Calculated Debye temperature and maximum zone-centre phonon frequency without LO shift of crystals that contain silicon

This table lists the Debye temperature and maximum zone-centre phonon frequency without LO shift of 14 crystals that contain silicon, which I calculated with r2SCAN in the unnamed plane-wave code. The mean atomic mass is not a result of the calculations. It follows directly from each formula.

```
crystal     structure  elastic Debye temperature (K)  max. phonon at Γ, no LO shift (cm⁻¹)  mean atomic mass (u)
SiSn        rock salt                          268.3                                185.33                 73.40
Si3Sn5          P-43m                          293.8                                333.13                 84.73
Ta3Si           Pm-3n                          314.2                                264.01                142.73
Ti2Pt2SiGe      P-4m2                          357.4                                342.67                 97.77
WSiAs          P4/nmm                          386.2                                444.47                 95.62
SrSi2            R-3m                          425.5                                403.27                 47.93
Si5Ge6Sn           C2                          428.4                                408.75                 57.91
RuSi        CsCl type                          530.9                                229.55                 64.58
NbMoSiC         P-6m2                          560.9                                583.10                 57.24
NbSi3N4         Pm-3m                          607.0                                519.67                 29.15
NbSi2          I4/mmm                          670.9                                332.96                 49.69
MoSi2          P6_222                          707.9                                418.33                 50.71
VSiC2            P3m1                          780.4                                819.34                 25.76
SiGeO4           Cmmm                          944.7                                905.82                 27.45
```

I find the highest Debye temperature for SiGeO4 (944.7 K) and the lowest Debye temperature for SiSn (268.3 K). On the whole, a higher Debye temperature goes with a lower mean atomic mass in this table. Ti2Pt2SiGe has a higher Debye temperature than SiSn (357.4 K against 268.3 K), yet its mean atomic mass is higher (97.77 u against 73.40 u). I see the same kind of exception for NbMoSiC and SrSi2. With 560.9 K, NbMoSiC has a higher Debye temperature than SrSi2 with 425.5 K, but its mean atomic mass of 57.24 u is higher than the 47.93 u of SrSi2.